For 9 crystals of the WC type, the lattice parameter a and Fermi velocity were calculated with PBE+rVV10L using VASP. The results are given in the table.

```
crystal	a (Å)	mean Fermi velocity (×10⁵ m/s)
MoP	3.23	6.2
InNi	3.09	5.0
LiRh	2.65	4.3
InAg	3.21	11.4
InCu	3.16	10.2
InAu	3.87	10.4
MoN	2.87	6.2
VC	2.83	2.8
WP	3.23	6.8
```

InAu has the largest lattice parameter a of all entries, 3.87 Å, while LiRh has the smallest lattice parameter a, 2.65 Å. For most pairs of crystals in the table, the one with the larger lattice parameter a also has the higher Fermi velocity. One deviation concerns MoP and InCu: with 3.23 Å against 3.16 Å, MoP has the larger lattice parameter a, yet its Fermi velocity, 6.2 ×10⁵ m/s, is lower than the 10.2 ×10⁵ m/s of InCu. The mean lattice parameter a is 3.33 Å over the 4 entries that contain indium and 2.96 Å over all other entries.